## Table of minimum direct gaps for crystals of space group Imm2

For 10 crystals of space group Imm2 I have put together the minimum direct gaps below. None of these numbers are measured. They come from HSE06@PBE calculations run in GPAW. For the crystal structures, a relaxation with another method, PBE, was done first. The mean atomic mass is not a result of the calculations. It follows directly from the formula.

| crystal | mean atomic mass (u) | minimum direct gap (eV) |
|---|---|---|
| Ga2In3As2P3 | 72.67 | 0.765 |
| ZnCd2SeS2 | 72.22 | 1.753 |
| BeCd2Se2S | 70.64 | 1.917 |
| Ga2SeS2 | 56.51 | 1.516 |
| Ga2InN3 | 49.38 | 1.615 |
| MgHfAl2O6 | 35.28 | 5.717 |
| Al5P4N | 27.28 | 1.324 |
| Li3SnC2 | 27.26 | 1.385 |
| Al3B2P5 | 25.74 | 1.312 |
| Li3SiC2 | 12.15 | 1.989 |

I could not find any clear connection between the minimum direct gap and the mean atomic mass in these crystals. MgHfAl2O6 has the largest minimum direct gap in the table, at 5.717 eV. The smallest minimum direct gap belongs to Ga2In3As2P3, at 0.765 eV.

These calculations say nothing about whether every one of these crystals can be synthesised, and some exist only on paper.